Calculated density of states near the Fermi level and distance to the site's neighbours of point defects in crystals that contain platinum

Calculations with PBEsol, carried out in SIESTA, provided the density of states near the Fermi level and distance to the site's neighbours of the 12 point defects in crystals that contain platinum given in the table.

| crystal | crystal structure | defect | DOS within 0.4 eV of the Fermi level (states/eV per atom) | mean distance to neighbours (Å) |
|---|---|---|---|---|
| PtSi | Pnma | 25% Pb | 0.30 | 2.8999 |
| PtBi2 | P31m | 5.56% Pb | 0.42 | 2.8972 |
| Pt2Si | I4/mmm | Sn-doped, cell of 24 atoms | 0.37 | 2.7677 |
| In3Pt2Sn | R3m | 16.7% Ag | 0.36 | 2.7601 |
| In2Pt | antifluorite | Mn-doped, cell of 24 atoms | 0.43 | 2.7482 |
| Pt | fcc | 12.5% Ni | 1.44 | 2.7394 |
| Al3Cu3AgPt5 | P2/m | 10% Au | 0.25 | 2.7390 |
| Ga3Pt2 | P-3m1 | 11.1% Cd | 0.26 | 2.7294 |
| CaPt2 | cubic Laves | 6.25% Au | 0.58 | 2.7267 |
| ZnPt | P4/mmm | 25% Pd | 0.20 | 2.7077 |
| Ni3Pt | Cmmm | 16.7% Cu | 1.41 | 2.5580 |
| PtBiTe | P2_13 | 12.5% W | 0.48 | 2.5275 |

No clear relation between the density of states near the Fermi level and the distance to the site's neighbours is apparent in this table. The largest distance to the site's neighbours in the table is found for PtSi with 25% Pb, at 2.8999 Å, and the smallest for PtBiTe with 12.5% W, at 2.5275 Å.